### Computed band gaps for crystals with the zinc-blende structure

The following table presents calculated values of the band gaps for 11 crystals with the zinc-blende structure. The calculations were performed in VASP 6.6.1 with r2SCAN+rVV10. Prior to these calculations, the crystal structures were relaxed with r2SCAN. Unlike the other columns, the mean atomic mass is not calculated but is determined by the formula alone.

```
crystal  band gap (eV)  mean atomic mass (u)
ZnS               2.67                    49
HgSe              0.00                   140
TaC               0.00                    96
GaSb              0.39                    96
AlN               3.89                    20
ZnSe              1.83                    72
HgS               0.00                   116
BN                4.94                    12
GaBi              0.00                   139
SiGe              0.73                    50
CdSe              0.97                    96
```

In most cases, a larger band gap is accompanied by a lower mean atomic mass. ZnSe departs from this tendency: its band gap is larger than that of SiGe (1.83 eV against 0.73 eV), yet its mean atomic mass is higher (72 u against 50 u). The band gap decreases monotonically along ZnSe 1.83 eV, CdSe 0.97 eV, HgSe 0.00 eV, a series in which one element descends a group of the periodic table.